**Crystals of space group R3c: minimum optical phonon frequency, elastic constant C13, elastic constant C33 and shear modulus**

The table lists the minimum optical phonon frequency, elastic constant C13, elastic constant C33 and shear modulus of 11 crystals of space group R3c. All values were calculated with PET-OMAD-S in UPET.

```
crystal,min. optical phonon at Γ (cm⁻¹),C13 (GPa),C33 (GPa),shear modulus (GPa)
AlGaO3,192,121,385,120.8
ScAlO3,236,101,240,99.5
AlInO3,140,94,223,95.0
LiTaO3,141,83,267,89.3
LiOsO3,162,128,238,77.9
ScGaO3,167,120,247,76.6
GaInO3,133,102,234,74.8
LiNbO3,156,68,226,68.2
NiBiO3,95,90,171,48.6
In3SbS3,44,33,64,20.2
InBiS3,50,43,74,16.9
```

The elastic constant C33 tends to follow the minimum optical phonon frequency. When the minimum optical phonon frequency is higher, the elastic constant C33 is mostly higher. An exception is ScAlO3. Its minimum optical phonon frequency of 236 cm⁻¹ is higher than the 141 cm⁻¹ of LiTaO3. Its elastic constant C33 of 240 GPa is lower than the 267 GPa of LiTaO3. Of all crystals here, ScAlO3 has the highest minimum optical phonon frequency, with 236 cm⁻¹. At the other end is In3SbS3, with 44 cm⁻¹.